Each of the 13 point defects in crystals that contain gallium in this table comes with its maximum shift of a host atom and outward shift of the neighbours, as calculated with GFN1-xTB in tblite.

| crystal | crystal structure | defect | max. shift of a host atom (Å) | mean outward shift of neighbours (Å) |
|---|---|---|---|---|
| Ga4SbAs3 | P-43m | As vacancy, cell of 31 atoms | 0.631 | -0.47 |
| Al3GaAsP3 | R3m | P vacancy (next to 1 Al and 3 Ga), cell of 31 atoms | 0.771 | -0.33 |
| AlGa5As4P2 | Pm | As vacancy (site 2 of 4), cell of 23 atoms | 0.688 | -0.18 |
| AlGa4As5 | R3m | Ga vacancy (site 4 of 4), cell of 39 atoms | 0.240 | -0.16 |
| Al2Ga2SbAs3 | Amm2 | As-on-Sb antisite, cell of 48 atoms | 0.175 | -0.15 |
| Al3Ga5As8 | Cm | Ga vacancy (site 4 of 5), cell of 31 atoms | 0.156 | -0.14 |
| Al2Ga4As3P3 | Cm | Ga vacancy (site 1 of 4), cell of 35 atoms | 0.156 | -0.13 |
| GaAlAs2 | P3m1 | Al vacancy (site 3 of 3), cell of 35 atoms | 0.159 | -0.12 |
| Al2Ga3As5 | R3m | Al vacancy (site 2 of 2), cell of 39 atoms | 0.182 | -0.11 |
| AlGa2As3 | Cmc2_1 | Al vacancy, cell of 23 atoms | 0.123 | -0.08 |
| AlGa6SbAs6 | Cm | Al-on-Ga antisite (site 1 of 6), cell of 28 atoms | 0.099 | -0.07 |
| Al5Ga3AsP7 | R3m | Ga vacancy (site 2 of 3), cell of 47 atoms | 0.098 | -0.04 |
| Ga4InP5 | Imm2 | In-on-Ga antisite (site 2 of 2), cell of 30 atoms | 0.171 | 0.16 |

Crystals with a larger maximum shift of a host atom tend to have a smaller outward shift of the neighbours, though not in every case. Not every crystal fits. The Al vacancy in Al2Ga3As5 has a maximum shift of a host atom of 0.182 Å and the Ga vacancy in Al3Ga5As8 one of 0.156 Å, so the maximum shift of a host atom of the Al vacancy in Al2Ga3As5 is larger. Yet the outward shift of the neighbours of the Al vacancy in Al2Ga3As5 is larger: -0.11 Å against -0.14 Å. The In-on-Ga antisite in Ga4InP5 and the Al vacancy in AlGa2As3 break the pattern too: the In-on-Ga antisite in Ga4InP5 has the larger maximum shift of a host atom (0.171 Å against 0.123 Å), yet its outward shift of the neighbours is larger than that of the Al vacancy in AlGa2As3 (0.16 Å against -0.08 Å). No crystal in the table exceeds the outward shift of the neighbours of the In-on-Ga antisite in Ga4InP5, at 0.16 Å, and none falls below that of the As vacancy in Ga4SbAs3, at -0.47 Å.